Here we look at 11 crystals of the Cu3Au type. For each one, the transverse speed of sound and mean nearest-neighbour distance were computed with PBEsol, using the unnamed plane-wave code, and the results are collected in the table.

```
crystal	transverse speed of sound (km/s)	mean nearest-neighbour distance (Å)
Cd3Cu	1.40	2.9303
LiIn3	1.42	3.1683
Mg3Cd	2.17	3.1127
CoPt3	2.35	2.7082
Ir3Si	2.86	2.6810
Al3Cu	3.11	2.7509
FeCo3	3.30	2.4659
VRu3	3.71	2.6570
PdRu3	3.77	2.6789
Ru3Mo	3.85	2.6935
RhRu3	4.18	2.6652
```

The largest mean nearest-neighbour distance belongs to LiIn3 (3.1683 Å), the smallest to FeCo3 (2.4659 Å). Sort the rows by mean nearest-neighbour distance and the transverse speed of sound mostly drops as you go, so a larger mean nearest-neighbour distance usually means a lower transverse speed of sound. Ru3Mo and FeCo3 run against this tendency. Ru3Mo has the larger mean nearest-neighbour distance of the two (2.6935 Å and 2.4659 Å), while its transverse speed of sound is higher (3.85 km/s and 3.30 km/s). Compare Ir3Si and RhRu3. Their mean nearest-neighbour distance is almost identical (2.6810 Å and 2.6652 Å), while their transverse speed of sound differs clearly (2.86 km/s and 4.18 km/s).